We ran PBEsol calculations in SIESTA 5.4.2 for 9 crystals that contain hafnium and report their minimum direct gaps in the following table. All structures were first relaxed with r2SCAN and then used as they were. The mean atomic mass is not a result of the calculations. It follows directly from the formula.

```
crystal	structure	minimum direct gap (eV)	mean atomic mass (u)
ZrHf2O6	Immm	3.445	60
HfSnO4	I4_1/a	3.134	60
ZrHf2TiO8	Pmm2	2.863	52
Sr3Hf2TiO9	P4/mmm	2.150	54
Hf2SnO6	Immm	1.917	64
Hf2SiSnO8	Pmmm	1.806	53
Hf2TiO6	Immm	1.656	56
HfSiO4	R-3m	1.648	45
HfNiGe	half-Heusler	1.284	103
```

The minimum direct gap ranges from 1.284 eV for HfNiGe to 3.445 eV for ZrHf2O6. Sorting by the mean atomic mass does not put the minimum direct gap in any recognisable order here. Compare ZrHf2TiO8 (mean atomic mass 52 u, minimum direct gap 2.863 eV) with Hf2SiSnO8 (mean atomic mass 53 u, minimum direct gap 1.806 eV): close in the first, clearly apart in the second.